The defect formation energy and maximum gap near the Fermi level given below for 8 point defects in crystals that contain oxygen come from calculations with PBEsol in VASP 6.6.1.

```
crystal     crystal structure                                             defect  defect formation energy (eV)  max. gap near the Fermi level (eV)
AlIn2Cu3O6               C2/m  Al-on-Cu antisite (4-fold site), cell of 36 atoms                          −0.7                                0.46
AlGaIn2O6               P-6m2         O vacancy (next to 3 Ga), cell of 29 atoms                           4.4                                1.55
Mg4Zn3O7                   Cm          O vacancy (site 1 of 7), cell of 27 atoms                           4.5                                1.78
MgZnO2                 Pmc2_1          O vacancy (site 2 of 2), cell of 31 atoms                           4.8                                2.17
Mg5ZnO6                    Cm          O vacancy (site 5 of 6), cell of 35 atoms                           5.8                                1.92
LaGaO3                   Imma                Ga-on-La antisite, cell of 30 atoms                           6.1                                2.52
ScGaO3                    R32                       Ga vacancy, cell of 39 atoms                           9.3                                3.71
CaSeO4                 I4_1/a                       Ca vacancy, cell of 23 atoms                          11.1                                3.26
```

Across the table, the maximum gap near the Fermi level ranges from 0.46 eV for the Al-on-Cu antisite in AlIn2Cu3O6 to 3.71 eV for the Ga vacancy in ScGaO3. The maximum gap near the Fermi level tends to follow the defect formation energy, being larger for most crystals whose defect formation energy is higher. The O vacancy in Mg5ZnO6 and the O vacancy in MgZnO2 run against this tendency. Although the defect formation energy of the O vacancy in Mg5ZnO6 is higher, 5.8 eV as against 4.8 eV, its maximum gap near the Fermi level (1.92 eV) is smaller than that of the O vacancy in MgZnO2 (2.17 eV).